## Band gaps of crystals of two elements

Below are the band gaps of 11 crystals of two elements. They were calculated with PBE0. The program was the unnamed code. The crystal structures had been relaxed beforehand with a different method, PBE. The column for mean atomic mass needs no calculation. It is taken from the chemical formula.

```json
[
  {"crystal": "CdTe (P3_221)", "mean atomic mass (u)": 120.00, "band gap (eV)": 1.393},
  {"crystal": "WSi2 (P6_422)", "mean atomic mass (u)": 80.00, "band gap (eV)": 1.069},
  {"crystal": "InAs (zinc blende)", "mean atomic mass (u)": 94.87, "band gap (eV)": 0.714},
  {"crystal": "MnSe (NiAs type)", "mean atomic mass (u)": 66.95, "band gap (eV)": 2.502},
  {"crystal": "Sn3N4 (P31c)", "mean atomic mass (u)": 58.88, "band gap (eV)": 1.994},
  {"crystal": "RbCl (rock salt)", "mean atomic mass (u)": 60.46, "band gap (eV)": 6.860},
  {"crystal": "SiC (P6_3mc)", "mean atomic mass (u)": 20.05, "band gap (eV)": 3.674},
  {"crystal": "SiO2 (rutile)", "mean atomic mass (u)": 20.03, "band gap (eV)": 7.869},
  {"crystal": "ZnS (P6_3mc)", "mean atomic mass (u)": 48.72, "band gap (eV)": 3.923},
  {"crystal": "SiSn (R3m)", "mean atomic mass (u)": 73.40, "band gap (eV)": 1.508},
  {"crystal": "InP (wurtzite)", "mean atomic mass (u)": 72.90, "band gap (eV)": 1.951}
]
```

Crystals with a larger band gap mostly have a lower mean atomic mass. RbCl and SiC form an exception. RbCl has the larger band gap of the two, with 6.860 eV against 3.674 eV. Its mean atomic mass, however, is higher, with 60.46 u against 20.05 u. No crystal in the table has a band gap above that of SiO2, which is 7.869 eV. None has a band gap below that of InAs, which is 0.714 eV.